You'll find 6 crystals of space group I4/mmm listed below together with their longitudinal speed of sound, elastic constant C13, density and elastic constant C11, each calculated with CHGNet 0.3.0 using the chgnet package.

| crystal | longitudinal speed of sound (km/s) | C13 (GPa) | density (g/cm³) | C11 (GPa) |
|---|---|---|---|---|
| Bi2TeO2 | 3.0 | 54 | 9.15 | 100 |
| Ba2PbO4 | 4.3 | 65 | 7.01 | 137 |
| Ba2SnO4 | 4.8 | 66 | 6.35 | 156 |
| Ba2HfO4 | 4.8 | 68 | 7.15 | 193 |
| Ba2TiO4 | 5.0 | 60 | 5.78 | 162 |
| Ba2ZrO4 | 5.2 | 64 | 5.80 | 192 |

Broadly, the higher the longitudinal speed of sound, the lower the density, though the rule is not strict. Ba2HfO4 has a higher longitudinal speed of sound than Ba2PbO4 (4.8 km/s against 4.3 km/s), but its density, 7.15 g/cm³, is higher than that of Ba2PbO4, 7.01 g/cm³. The longitudinal speed of sound is highest for Ba2ZrO4, at 5.2 km/s, and lowest for Bi2TeO2, at 3.0 km/s.